## Mean nearest-neighbour distance and surface energy of films with (110) faces

For 7 films with (110) faces, we calculated the mean nearest-neighbour distance and surface energy with PET-OMat-S in UPET, and the results are collected in the table below.

```
crystal,crystal structure,film,mean nearest-neighbour distance (Å),surface energy (J/m²)
GaN(110),zinc blende,8.0 Å,1.9228,1.745
ZrTi2N2O(110),I4mm,6.6 Å,2.1188,0.920
NiRuGe2(110),P4/mmm,8.6 Å,2.5262,0.676
FeNi(110),P4/mmm,3.6 Å,2.4376,2.449
Na2Te(110),antifluorite,10.4 Å,3.0963,0.255
Sn(110),fcc,6.8 Å,3.1040,0.202
GaCuS2(110),I-42d,11.3 Å,2.2713,0.406
```

- Across the table, mean nearest-neighbour distance and surface energy broadly move in opposite directions.
- Exceptions do occur. FeNi(110) has a larger mean nearest-neighbour distance than ZrTi2N2O(110) (2.4376 Å against 2.1188 Å), yet its surface energy is higher (2.449 J/m² against 0.920 J/m²).
- The surface energy ranges from 0.202 J/m² for Sn(110) to 2.449 J/m² for FeNi(110).